## Computed elastic constant C13 and elastic constant C44 for crystals of space group P3m1 that contain nitrogen

This report covers 14 crystals of space group P3m1 that contain nitrogen. Their elastic constant C13 and elastic constant C44 were obtained from PBEsol calculations carried out in GPAW 26.7.0 and are given in the following table. The column for mean atomic mass requires no calculation, since it is determined by the formula.

| crystal | mean atomic mass (u) | C13 (GPa) | C44 (GPa) |
|---|---|---|---|
| TaWN | 126.3 | 288.90 | 111.15 |
| ZrWN | 96.4 | 178.27 | 109.72 |
| TiWN | 81.9 | 191.88 | 127.85 |
| AlIn3N4 | 53.4 | 97.80 | 52.64 |
| ZnSnN2 | 53.0 | 83.19 | 48.99 |
| ScIn2N3 | 52.8 | 88.45 | 38.75 |
| ScInN2 | 46.9 | 108.23 | 48.92 |
| MgSnN2 | 42.8 | 71.56 | 47.98 |
| InAlN2 | 42.5 | 103.53 | 59.98 |
| YAlN2 | 36.0 | 114.55 | 37.05 |
| YScAlN3 | 33.8 | 97.00 | 126.87 |
| Al3AsPN | 33.5 | 58.48 | 36.82 |
| Al3P2N | 26.2 | 59.71 | 41.65 |
| ScAlN2 | 25.0 | 133.51 | 68.07 |

A higher elastic constant C13 is, for the most part, accompanied by a higher elastic constant C44. YAlN2 and ZnSnN2 form an exception: the higher elastic constant C13 belongs to YAlN2 (114.55 GPa, compared with 83.19 GPa), whereas its elastic constant C44 (37.05 GPa) is lower than that of ZnSnN2 (48.99 GPa). Taking separately the 3 crystals that contain tungsten, one obtains a mean elastic constant C13 of 219.68 GPa. The other crystals give a mean of 92.36 GPa. Although the elastic constant C13 of AlIn3N4 (97.80 GPa) is close to that of YScAlN3 (97.00 GPa), their elastic constants C44 differ markedly, at 52.64 GPa and 126.87 GPa. Among all entries, the elastic constant C13 is highest for TaWN, with 288.90 GPa, and lowest for Al3AsPN, with 58.48 GPa.